Calculated maximum gap near the Fermi level, maximum atomic spin moment and outward shift of the neighbours for point defects in crystals that contain magnesium

The table lists the maximum gap near the Fermi level, maximum atomic spin moment and outward shift of the neighbours of 12 point defects in crystals that contain magnesium, calculated with PBE in VASP.

```
crystal	crystal structure	defect	max. gap near the Fermi level (eV)	max. spin moment of an atom (μB)	mean outward shift of neighbours (Å)
RbMgF3	cubic perovskite	F vacancy, cell of 34 atoms	5.132	0.04	0.074
MgSiO3	R32	Mg vacancy, cell of 39 atoms	4.468	0.31	0.088
LiMgH3	R3c	Li-on-Mg antisite, cell of 70 atoms	3.912	0.04	0.010
Mg2AlGa3O8	Cm	Mg-on-Ga antisite (4-fold site), cell of 28 atoms	3.277	0.09	0.074
Mg2TiGeO6	R3	Mg-on-Ge antisite, cell of 40 atoms	3.153	0.22	0.134
Mg2ZnO3	P-3m1	Mg vacancy, cell of 23 atoms	2.830	0.24	0.134
MgZnGe2O6	R3	Mg vacancy, cell of 39 atoms	2.715	0.16	0.082
Mg2SeS	P-4m2	Mg vacancy, cell of 31 atoms	2.437	0.30	0.033
MgZnO2	R3m	Zn vacancy (site 1 of 2), cell of 31 atoms	1.573	0.37	0.186
MgZnSn2O6	R3	Sn vacancy (site 1 of 2), cell of 39 atoms	1.562	0.48	0.237
MgCr2O4	I4_1/amd	Mg vacancy, cell of 27 atoms	1.477	2.64	0.100
MgZn5O6	Cm	Zn vacancy (site 4 of 5), cell of 23 atoms	1.224	0.34	0.175
```

For the outward shift of the neighbours, the extremes are the Sn vacancy in MgZnSn2O6 at 0.237 Å and the Li-on-Mg antisite in LiMgH3 at 0.010 Å. A larger outward shift of the neighbours mostly goes with a larger maximum atomic spin moment in this table. Compare the Mg vacancy in MgZnGe2O6 with the Mg vacancy in Mg2SeS. The outward shift of the neighbours of the Mg vacancy in MgZnGe2O6 is larger (0.082 Å against 0.033 Å), while its maximum atomic spin moment is smaller (0.16 μB against 0.30 μB). A second exception involves the Zn vacancy in MgZn5O6 and the Mg vacancy in MgCr2O4. The Zn vacancy in MgZn5O6 has the larger outward shift of the neighbours (0.175 Å against 0.100 Å), yet its maximum atomic spin moment of 0.34 μB is smaller than the 2.64 μB found for the Mg vacancy in MgCr2O4.